### Crystals of space group I-4m2 and their calculated bulk modulus, elastic constant C44, elastic constant C33 and volume per atom

The following table reports the bulk modulus, elastic constant C44, elastic constant C33 and volume per atom of 19 crystals of space group I-4m2. All values were computed at the PET-OMat-S level with UPET.

\begin{tabular}{lrrrr}
\hline
crystal & bulk modulus (GPa) & C44 (GPa) & C33 (GPa) & volume per atom (Å³) \\
\hline
VMnC & 125 & 73.3 & 155.9 & 10.5 \\
Ga2InN3 & 147 & 114.0 & 218.5 & 13.1 \\
In2TlP3 & 54 & 38.0 & 75.7 & 27.1 \\
ZrTaCoSi2 & 164 & 40.5 & 300.8 & 15.8 \\
Ti2V2CN & 155 & 58.6 & 193.4 & 12.2 \\
Si4SnC5 & 186 & 182.0 & 331.2 & 11.5 \\
HfFePdSi2 & 176 & 76.8 & 318.9 & 14.6 \\
Si4GeC5 & 198 & 216.1 & 359.4 & 10.8 \\
CoNi2Cu & 184 & 113.9 & 240.7 & 11.0 \\
Al3Sb2As & 54 & 40.2 & 82.2 & 27.9 \\
In2AgAsSe2 & 45 & 23.1 & 59.4 & 29.2 \\
TiSi2C3 & 184 & 43.3 & 312.2 & 11.4 \\
YCoAgB2 & 151 & 85.4 & 266.0 & 12.8 \\
In3As2N & 62 & 34.4 & 81.2 & 24.4 \\
KMnRuAs2 & 40 & 18.6 & 47.5 & 21.6 \\
YSc2InN4 & 166 & 125.2 & 298.2 & 12.8 \\
CsRb2Ga9 & 29 & 21.0 & 60.5 & 26.4 \\
Ta2Nb2CN2 & 288 & 151.6 & 582.7 & 12.3 \\
Si2BiSbO8 & 138 & 60.9 & 332.2 & 12.2 \\
\hline
\end{tabular}

Crystals with a larger volume per atom tend to have a lower bulk modulus. Not all crystals follow this pattern. The volume per atom is larger for HfFePdSi2 (14.6 Å³) than for VMnC (10.5 Å³), whereas the bulk modulus of HfFePdSi2 (176 GPa) is higher than that of VMnC (125 GPa). A similar volume per atom does not imply a similar bulk modulus, as Ti2V2CN (12.2 Å³, 155 GPa) and Ta2Nb2CN2 (12.3 Å³, 288 GPa) show.